The table below collects the longitudinal speeds of sound for 10 crystals that contain oxygen, computed with SevenNet-0+D3(BJ) in SevenNet. One column doesn't come from the calculations at all. The mean atomic mass follows directly from each formula. These are calculations, so they do not show whether every crystal here can be made. A few exist only on paper.

```
crystal     structure  mean atomic mass (u)  longitudinal speed of sound (km/s)
Al2SnO4          Ama2                  33.8                                5.09
LaNdO3           P3m1                  66.2                                4.87
Zr3HfO8          C2/c                  48.3                                5.79
La3YZr4O14       R-3m                  49.8                                6.74
Sr2I2O           Cmmm                  89.0                                3.30
LiTaO2       P6_3/mmc                  55.0                                5.12
ScAlO3           C2/m                  24.0                                8.31
Lu4NbGaO10         Cc                  63.9                                4.34
KLiTa2O6         Pmm2                  50.4                                6.45
AlInCu2O4        P2/m                  41.6                                5.92
```

Most of the time, the crystal with the higher mean atomic mass is the one with the lower longitudinal speed of sound. One exception is KLiTa2O6 against Al2SnO4: KLiTa2O6 has the higher mean atomic mass (50.4 u against 33.8 u), yet its longitudinal speed of sound is higher, 6.45 km/s against 5.09 km/s. If you put La3YZr4O14 next to AlInCu2O4, you see the tendency fail again. The mean atomic mass of La3YZr4O14 is higher (49.8 u against 41.6 u), but its longitudinal speed of sound (6.74 km/s) is higher than that of AlInCu2O4 (5.92 km/s). Nothing in the table has a longitudinal speed of sound above that of ScAlO3, 8.31 km/s, or below that of Sr2I2O, 3.30 km/s.